## Calculated mean nearest-neighbour distance and surface energy for films that contain rhodium

Entries: 10 films that contain rhodium. Columns: mean nearest-neighbour distance and surface energy, as calculated with SevenNet-0 in SevenNet.

```
crystal,crystal structure,film,mean nearest-neighbour distance (Å),surface energy (J/m²)
Al9Rh2(001),P2_1/c,8.6 Å,2.476,1.02
RhPb(10-10),P6/mmm,6.5 Å,2.746,1.06
Al3NiPtRh(110),P4mm,4.1 Å,2.481,1.39
PdRh(110),P4/mmm,5.8 Å,2.644,1.48
FeRh(110),CsCl type,10.5 Å,2.552,1.48
CuRh(11-20),WC type,5.3 Å,2.525,1.83
Al2RhRu(110),P4/mmm,10.6 Å,2.514,2.15
RhRu(001),C2/m,8.2 Å,2.583,2.22
Al5Co2Rh3(100),C2/m,18.0 Å,2.485,2.25
Co2Rh(10-10),CdI2 type,6.8 Å,2.436,2.27
```

Across these entries the surface energy and the mean nearest-neighbour distance vary without a clear pattern between them.